This table holds calculated minimum direct gaps for 11 crystals that contain oxygen. The method was G0W0@PBE, run in VASP 6.6.1. The geometries come from an earlier relaxation with PBEsol. Bear in mind that the mean atomic mass is not a computed value. The formula fixes it.

<table>
<tr><th>crystal</th><th>minimum direct gap (eV)</th><th>mean atomic mass (u)</th></tr>
<tr><td>Al3InO6 (Pm)</td><td>4.407</td><td>29</td></tr>
<tr><td>SiGeO4 (P2_12_12)</td><td>5.739</td><td>27</td></tr>
<tr><td>YInO3 (R32)</td><td>4.223</td><td>50</td></tr>
<tr><td>CuSbSeO (R3m)</td><td>1.544</td><td>70</td></tr>
<tr><td>PbTiO3 (Amm2)</td><td>3.968</td><td>61</td></tr>
<tr><td>YAlO3 (R32)</td><td>6.246</td><td>33</td></tr>
<tr><td>AlBiO3 (P4mm)</td><td>3.368</td><td>57</td></tr>
<tr><td>CuScO2 (R-3m)</td><td>3.630</td><td>35</td></tr>
<tr><td>HfSnO4 (P-4m2)</td><td>3.320</td><td>60</td></tr>
<tr><td>RbLaTiO4 (I4mm)</td><td>4.613</td><td>48</td></tr>
<tr><td>Y2ScAlO6 (P-6m2)</td><td>5.468</td><td>35</td></tr>
</table>

YAlO3 has the largest minimum direct gap in the table, at 6.246 eV. CuSbSeO has the smallest minimum direct gap, at 1.544 eV. Here minimum direct gap and mean atomic mass mostly move in opposite directions. A larger minimum direct gap usually comes with a lower mean atomic mass.

Compare YInO3 and CuScO2. YInO3 has the larger minimum direct gap, 4.223 eV against 3.630 eV. But its mean atomic mass, 50 u, is higher than the 35 u of CuScO2. The mean minimum direct gap is 5.312 eV for the 3 crystals that contain yttrium, and 3.824 eV for the rest.